## Volume per atom, density and Debye temperature of crystals that contain vanadium

The following table contains calculated volume per atom, density and Debye temperature for 8 crystals that contain vanadium. All calculations used SevenNet-l3i5 and were run in SevenNet. Calculations of this kind do not show whether all of these crystals can be made, and some of them exist only on paper.

```
crystal    structure  volume per atom (Å³)  density (g/cm³)  elastic Debye temperature (K)
Hf3VN4         Pm-3m                11.261            11.84                         444.05
HfV2MoN4        P2/m                 9.971             9.00                         520.99
TiV2MoN4       P-3m1                 9.519             6.58                         512.33
TaVO4          I-4m2                12.773             6.41                         384.26
Ti2VWSi4        Pmm2                14.559             6.31                         426.26
HfTiV2O8        Immm                10.982             5.75                         593.10
VSbSe4          Imma                25.476             5.31                         162.71
VAl6GaO12         R3                 9.177             4.29                         808.68
```

Across the table, the Debye temperature is highest for VAl6GaO12 (808.68 K) and lowest for VSbSe4 (162.71 K). There is a general tendency for the Debye temperature to decrease as the volume per atom increases. The trend does not hold for HfTiV2O8 and TiV2MoN4. The volume per atom is larger for HfTiV2O8 (10.982 Å³) than for TiV2MoN4 (9.519 Å³), but the Debye temperature of HfTiV2O8, 593.10 K, is higher than the 512.33 K of TiV2MoN4. The mean Debye temperature is 595.35 K for the 3 crystals that contain oxygen and 413.27 K for those that do not.